The following values of density, band gap and volume per atom for 10 crystals that contain indium are calculated, not measured. The calculations used SCAN as implemented in VASP 6.6.1.

```
crystal,density (g/cm³),band gap (eV),volume per atom (Å³)
GaInSb2 (P-4m2),5.6,0.0,31.600
Mg3In (P6_3/mmc),3.6,0.0,21.896
In2Si (antifluorite),5.7,0.0,24.986
InAs (P4/mmm),6.8,0.0,23.171
InTe (rock salt),6.7,0.0,30.031
GaInAs2 (Aem2),5.5,0.2,25.326
ScIn3N4 (Pm-3m),7.5,0.5,12.316
GaInN2 (R-3m),8.0,1.0,10.977
AlGaIn2P4 (Pm),4.1,1.5,22.733
YScAlInO6 (R3),5.3,4.4,11.738
```

The volume per atom and the band gap tend to move in opposite directions across the table. GaInAs2 and Mg3In run against this trend. The band gap of GaInAs2 is larger (0.2 eV versus 0.0 eV), while its volume per atom is larger (25.326 Å³ versus 21.896 Å³).